# Computed density and volume per atom of selected crystals that contain titanium

Here we collect calculated density and volume per atom for 13 crystals that contain titanium. The calculations used PBE and were run in SIESTA. Keep in mind that the mean atomic mass is taken from the formula and is not an outcome of the calculations.

```
crystal	structure	mean atomic mass (u)	density (g/cm³)	volume per atom (Å³)
ZrTiSi2O8	P3	27	2.23	20.1
CaTi4S8	R-3m	38	2.91	21.5
MgTi	P4/mmm	36	3.08	19.5
TiSnS4	Cmmm	49	3.67	22.3
Ti4AlSiC2	Pm	34	4.15	13.5
TiCdSb2S6	R3	60	4.23	23.4
ScTi6V	P-6m2	48	4.53	17.5
CsTi2InO6	P4/mmm	44	5.83	12.5
Ti3NiPd4Si8	Pm	53	5.99	14.8
HfTi2VSi4	Pmmm	55	6.03	15.1
TiTaSi4	Pmma	57	6.38	14.8
TiNi	CsCl type	53	6.54	13.5
TiMoN	P2_1/c	53	7.14	12.2
```

- Crystals with a larger volume per atom mostly have a lower density, though this is a tendency and not a strict rule.
- HfTi2VSi4 and Ti4AlSiC2 go against this trend. HfTi2VSi4 has the larger volume per atom of the two (15.1 Å³ against 13.5 Å³), yet its density (6.03 g/cm³) is higher than that of Ti4AlSiC2 (4.15 g/cm³).
- At first sight it may seem odd that HfTi2VSi4 is denser than Ti4AlSiC2 although it has the larger volume per atom. The explanation is that its atoms are heavier on average, 55 u against 34 u, and density is the mean atomic mass divided by the volume per atom.
- The 3 crystals that contain sulfur have a mean volume per atom of 22.4 Å³, compared with 15.3 Å³ for the others.
- Of all the crystals listed, TiCdSb2S6 has the largest volume per atom, at 23.4 Å³. The smallest value belongs to TiMoN, at 12.2 Å³.